## Calculated band gaps of crystals of three elements

Using VASP 6.6.1 with revTPSS, we computed the band gaps for a set of 15 crystals of three elements, listed in the table that follows. We took structures that had already been relaxed with PBE+D3(BJ). Mean atomic masses are included for reference. They come from the formulas, not from the calculations.

```
crystal          mean atomic mass (u)  band gap (eV)
Bi4TeS5 (C2/m)                  112.4           0.68
BiClO (P4/nmm)                   86.8           2.65
CoNiO4 (R-3m)                    30.3           0.00
ZrSeS (P-6m2)                    67.4           0.00
Bi4TeSe5 (C2/m)                 135.8           0.31
WTeS (R3m)                      114.5           0.00
ZnGeN2 (P-6m2)                   41.5           0.00
W4SeS7 (P3m1)                    86.6           0.75
HfSnSe4 (P-3m1)                 102.2           0.31
Mo2SeS3 (P3m1)                   61.2           0.68
MgI2O6 (P3)                      41.6           3.01
HfTiS4 (P-3m1)                   59.1           0.15
In2SeS (P-6m2)                   85.2           0.69
LaLuTe6 (Amm2)                  134.9           0.00
ZrSeS (P3m1)                     67.4           0.45
```

Take ZnGeN2 and MgI2O6. Their mean atomic mass is almost the same, 41.5 u and 41.6 u, but the band gap comes out clearly different, 0.00 eV and 3.01 eV. The band gap does not follow the mean atomic mass in any obvious way here. Of all the crystals, 3 contain oxygen. Their mean band gap is 1.89 eV, against 0.34 eV for the remaining ones.